**Computed distance to the site's neighbours, substitution energy and change in volume per atom of point defects in crystals that contain silicon**

I ran MACE-MPA-0 calculations in MACE 0.3.16 for 8 point defects in crystals that contain silicon, and the table gives the distance to the site's neighbours, substitution energy and change in volume per atom that came out of them.

\begin{tabular}{lrrrrr}
\hline
crystal & crystal structure & defect & mean distance to neighbours (Å) & substitution energy (eV) & change in volume (\%) \\
\hline
SiO2 & P3\_121 & Ga-doped, cell of 27 atoms & 1.827 & 4.9 & 5.393 \\
CoNiPt2Si4 & Pm & Al-doped, cell of 32 atoms & 2.597 & 1.6 & 1.654 \\
ZnGa2SiAs4 & I-42m & In-doped, cell of 40 atoms & 2.631 & 0.4 & 1.166 \\
SiGe3 & R3m & Al-doped, cell of 28 atoms & 2.485 & 0.1 & 0.914 \\
YSi2 & I4\_1/amd & Al-doped, cell of 30 atoms & 2.368 & -0.2 & 0.674 \\
Pd2Si & P-62m & Al-doped, cell of 27 atoms & 2.545 & -0.1 & 0.631 \\
TaSiC2 & P3m1 & Nb-doped, cell of 32 atoms & 2.122 & 0.1 & 0.282 \\
SiC & P6\_3mc & N-doped, cell of 32 atoms & 1.947 & -0.9 & -0.676 \\
\hline
\end{tabular}

On the whole, the change in volume per atom is larger where the substitution energy is higher, though not in every case. The tendency does not hold for Nb-doped TaSiC2 and Al-doped YSi2. The substitution energy of Nb-doped TaSiC2 is 0.1 eV and that of Al-doped YSi2 is -0.2 eV, but the change in volume per atom of Nb-doped TaSiC2, 0.282 %, is smaller than the 0.674 % of Al-doped YSi2. The defects are neutral, and their energies are for atoms exchanged with the pure elements.